# Computed density, maximum zone-centre phonon frequency without LO shift and lattice parameter a of crystals of the CsCl type that contain platinum

For 8 crystals of the CsCl type that contain platinum we calculated the density, maximum zone-centre phonon frequency without LO shift and lattice parameter a with PET-OMat-S in UPET, and the table collects the results.

| crystal | density (g/cm³) | max. phonon at Γ, no LO shift (cm⁻¹) | a (Å) |
|---|---|---|---|
| LiPt | 13.1 | 424.30 | 2.9509 |
| AlPt | 12.5 | 208.66 | 3.0905 |
| MnPt | 13.6 | 193.91 | 3.1223 |
| CoPt | 15.6 | 187.17 | 3.0043 |
| FePt | 14.7 | 174.80 | 3.0507 |
| TiPt | 12.6 | 147.26 | 3.1763 |
| VPt | 13.5 | 118.83 | 3.1156 |
| CePt | 12.2 | 81.99 | 3.5733 |

If you scan the lattice parameter a column, the top value belongs to CePt with 3.5733 Å and the bottom value to LiPt with 2.9509 Å. The lattice parameter a and the maximum zone-centre phonon frequency without LO shift mostly pull in opposite directions here. Where the lattice parameter a is larger, the maximum zone-centre phonon frequency without LO shift is usually lower. Not every pair fits. For AlPt the lattice parameter a is 3.0905 Å and for CoPt it is 3.0043 Å, so AlPt is ahead there. Its maximum zone-centre phonon frequency without LO shift, however, is higher: 208.66 cm⁻¹ for AlPt, 187.17 cm⁻¹ for CoPt.